Computed density of states near the Fermi level and work function for films with (001) faces

Using SIESTA 5.4.2 at the vdW-DF-C09 level, we calculated the density of states near the Fermi level and work function of 9 films with (001) faces. The table summarizes the results. These calculations start from structures relaxed with PBEsol.

```
crystal       crystal structure                     film  DOS within 0.2 eV of the Fermi level (states/eV per atom)  work function (eV)
TiN(001)              rock salt                   10.5 Å                                                       0.41                2.94
NbB(001)                   Cmcm                    9.5 Å                                                       0.30                3.39
TiSi2(001)                 Fddd                   10.6 Å                                                       0.58                3.60
HfGa2(001)             I4_1/amd                   18.9 Å                                                       0.30                3.86
RuO2(001)                rutile                    7.7 Å                                                       0.48                4.32
Pt2SiGe(001)                  –  11 Å, Si at the surface                                                       0.38                4.69
Fe(001)                     fcc                    6.8 Å                                                       1.01                4.69
Ti2FeS4(001)               C2/m                    5.1 Å                                                       0.69                5.10
Ir(001)                     fcc                    9.6 Å                                                       1.02                5.26
```

Crystals with a larger work function tend to have a higher density of states near the Fermi level as well. Pt2SiGe(001) departs from this trend: its work function of 4.69 eV exceeds the 3.60 eV of TiSi2(001), yet its density of states near the Fermi level of 0.38 states/eV per atom is lower than the 0.58 states/eV per atom of TiSi2(001).